# Point defects in crystals that contain magnesium: maximum atomic spin moment and gap between filled and empty levels

6 point defects in crystals that contain magnesium, maximum atomic spin moment and gap between filled and empty levels. All values calculated with optB86b-vdW in VASP. The crystal structures were relaxed beforehand with r2SCAN.

```
crystal    crystal structure                                      defect  max. spin moment of an atom (μB)  gap between filled and empty levels (eV)
Mg2SiO4                P-3m1                  Ga-doped, cell of 42 atoms                               0.2                                       0.0
La2MgGeO6                R-3                  Al-doped, cell of 40 atoms                               0.1                                       0.0
MgGeP2                 I-42d                  Bi-doped, cell of 40 atoms                               0.2                                       0.0
Mg2HfGeO6                 R3                  Bi-doped, cell of 40 atoms                               0.2                                       0.1
MgCN2               P6_3/mmc                  Au-doped, cell of 72 atoms                               0.4                                       0.2
MgS                     P3m1  Mg vacancy (site 6 of 8), cell of 63 atoms                               0.3                                       0.3
```

- As a tendency, gap between filled and empty levels is larger in crystals whose maximum atomic spin moment is larger.
- One exception: Au-doped MgCN2, with maximum atomic spin moment 0.4 μB, has a gap between filled and empty levels of 0.2 eV, while the Mg vacancy in MgS, with maximum atomic spin moment 0.3 μB, has 0.3 eV. So Au-doped MgCN2 has the larger maximum atomic spin moment but its gap between filled and empty levels is smaller.
- The mean gap between filled and empty levels is 0.0 eV among the 3 crystals that contain germanium and 0.2 eV among the others.